### Crystals of space group P3m1 that contain phosphorus and their volume per atom and density

The volume per atom and density shown here for 19 crystals of space group P3m1 that contain phosphorus were not measured but calculated, with PBEsol as implemented in VASP. Unlike the other columns, the mean atomic mass was derived from the formula of each crystal rather than calculated.

| crystal | volume per atom (Å³) | density (g/cm³) | mean atomic mass (u) |
|---|---|---|---|
| MgZn2AsP | 17.858 | 4.853 | 52 |
| Al2In4Sb5P | 31.134 | 5.125 | 96 |
| In5BP2N4 | 16.361 | 5.945 | 59 |
| Al2GaSb2P | 25.932 | 4.250 | 66 |
| GaIn5As5P | 26.858 | 5.407 | 87 |
| B8P7N | 10.786 | 3.053 | 20 |
| Ga8Sb7P | 27.325 | 5.473 | 90 |
| AlGaIn4P6 | 23.622 | 4.346 | 62 |
| Al6As3P2N | 19.841 | 3.226 | 39 |
| In6As3P2N | 25.003 | 5.477 | 82 |
| GaSb2AsP2 | 27.464 | 4.536 | 75 |
| K5NaP2 | 32.754 | 1.777 | 35 |
| TaNbMoP3 | 15.044 | 8.512 | 77 |
| AlInBiP | 28.431 | 5.574 | 95 |
| Y3Sc2InP6 | 20.459 | 4.446 | 55 |
| LuZnAgP2 | 18.103 | 7.524 | 82 |
| Ga6As3P2N | 19.863 | 5.009 | 60 |
| Al6As5P | 22.494 | 3.491 | 47 |
| Ga3In3Sb2P4 | 25.527 | 4.993 | 77 |

On the whole, the mean atomic mass increased with the density, so that crystals with a higher density mostly had a higher mean atomic mass. This did not hold for TaNbMoP3 and Al2In4Sb5P. The density of TaNbMoP3, 8.512 g/cm³, exceeded that of Al2In4Sb5P, 5.125 g/cm³, but the mean atomic mass of TaNbMoP3 was lower, at 77 u against 96 u.

Al2In4Sb5P was less dense than TaNbMoP3 even though its atoms were heavier. The explanation was the volume per atom, which was 31.134 Å³ for Al2In4Sb5P compared with 15.044 Å³ for TaNbMoP3. A further exception was In5BP2N4, which had a higher density than Ga3In3Sb2P4 (5.945 g/cm³ against 4.993 g/cm³), yet its mean atomic mass of 59 u was lower than that of Ga3In3Sb2P4, at 77 u. The heavier atoms of Ga3In3Sb2P4 were outweighed by the space they occupied, 25.527 Å³ per atom against 16.361 Å³ for In5BP2N4, and this made Ga3In3Sb2P4 the less dense crystal. The highest density in the table was found for TaNbMoP3 (8.512 g/cm³), the lowest for K5NaP2 (1.777 g/cm³). The series Al6As3P2N 3.226 g/cm³, Ga6As3P2N 5.009 g/cm³, In6As3P2N 5.477 g/cm³ showed a density that rose with each step down the group.